Results for crystals that contain arsenic: minimum direct gap and effective hole mass

I computed the minimum direct gap and effective hole mass of 8 crystals that contain arsenic at the optB88-vdW level with CP2K, and the table below summarizes the values. Before these calculations, I relaxed all structures with PBEsol.

```
crystal      structure  minimum direct gap (eV)  hole mass (mₑ)
Al5As2P3         I-4m2                     1.82             0.3
Al3AsP2           P3m1                     2.50             0.3
Al5InAs6          P31m                     1.58             0.3
Al5Sb3As2        I-4m2                     0.92             0.2
Al7GaSb4As4         Cm                     0.53             0.2
Al2GaAs3          Imm2                     1.36             0.2
AlGa4As3P2         R3m                     0.81             0.2
Ga5As4P            R3m                     0.53             0.1
```

The minimum direct gap and the effective hole mass mostly rise together in this table: a larger minimum direct gap usually goes with a larger effective hole mass. Separating the 4 crystals that contain gallium from the rest gives mean minimum direct gaps of 0.81 eV and 1.71 eV, respectively.